Volume per atom and density calculated for crystals of space group P6_3/mmc that contain nitrogen

Calculations with rev-vdW-DF2, run in VASP 6.6.1, gave the volume per atom and density of 9 crystals of space group P6_3/mmc that contain nitrogen, which are listed in the table. No calculation was needed for the mean atomic mass, which followed from the formula.

| crystal | mean atomic mass (u) | volume per atom (Å³) | density (g/cm³) |
|---|---|---|---|
| BN | 12.41 | 8.93 | 2.31 |
| AlB2N3 | 15.10 | 11.29 | 2.22 |
| ScN | 29.48 | 13.38 | 3.66 |
| MoN | 54.98 | 10.01 | 9.12 |
| Ti2InN | 56.14 | 14.29 | 6.53 |
| V2InN | 57.68 | 13.06 | 7.34 |
| WMoN2 | 76.95 | 10.08 | 12.67 |
| Zr2InN | 77.82 | 17.36 | 7.45 |
| Hf2InN | 121.45 | 16.63 | 12.12 |

A higher density tended to go with a higher mean atomic mass in this set. Against this tendency, MoN had a higher density than V2InN (9.12 g/cm³ against 7.34 g/cm³) but a mean atomic mass that was lower (54.98 u against 57.68 u). V2InN had heavier atoms than MoN and was still less dense. The reason was the volume per atom, which was 13.06 Å³ for V2InN and 10.01 Å³ for MoN.